The table below lists the density of states near the Fermi level and formation energy of 12 crystals that contain phosphorus. All values were calculated with PBEsol in SIESTA 5.4.2.

```
crystal     structure  DOS within 0.2 eV of the Fermi level (states/eV per atom)  formation energy (eV/atom)
SnP       zinc blende                                                        1.0                        0.27
YAlPt2P        P4/nmm                                                        0.7                       -1.02
TlAuP2            R3m                                                        0.6                        0.35
Y2Ni3PCl          R3m                                                        0.5                       -0.68
ZrNiP2         P4/nmm                                                        0.4                       -1.08
AgAsPI           Pmm2                                                        0.4                        0.22
Cd3AsP           Cmme                                                        0.2                        0.18
Zn3AsP           Cmme                                                        0.2                        0.17
CuGePF         P4/mmm                                                        0.2                       -0.60
AlBiAsP          P3m1                                                        0.1                       -0.01
In4P3Cl3           Cm                                                        0.1                       -0.49
In2SbP           P3m1                                                        0.1                       -0.08
```

For this set of crystals, knowing the formation energy says little about the density of states near the Fermi level. A mean formation energy of 0.14 eV/atom is found for the 4 crystals that contain arsenic, compared with -0.42 eV/atom for all others. No crystal here exceeds TlAuP2 in formation energy, which reaches 0.35 eV/atom, and none falls below ZrNiP2, which comes to -1.08 eV/atom.